The table below covers 6 crystals of space group P4/mmm that contain oxygen. Its columns give the net spin moment per atom, density of states near the Fermi level and degree of spin polarisation near the Fermi level. None of these values was measured. They come from WC calculations in FLEUR. The crystal structures were relaxed beforehand with a different method, r2SCAN.

```
crystal    net moment per atom (μB)  DOS within 0.2 eV of the Fermi level (states/eV per atom)  degree of spin polarisation (%)
Sr2ZrRuO6                       0.2                                                      0.340                               15
TaFePb2O6                       0.4                                                      0.306                               50
Sr2TaFeO6                       0.4                                                      0.262                               47
HfVO4                           0.2                                                      0.382                              100
Ba2TiRuO6                       0.1                                                      0.377                               18
ZrRuPb2O6                       0.2                                                      0.357                               22
```

The density of states near the Fermi level spans a range from 0.262 states/eV per atom for Sr2TaFeO6 to 0.382 states/eV per atom for HfVO4. In most cases a larger net spin moment per atom goes with a lower density of states near the Fermi level. Compare HfVO4 with Ba2TiRuO6. The net spin moment per atom is 0.2 μB for HfVO4 and 0.1 μB for Ba2TiRuO6. By the tendency, you would expect the opposite of what we find: the density of states near the Fermi level of HfVO4 is higher, 0.382 states/eV per atom against 0.377 states/eV per atom.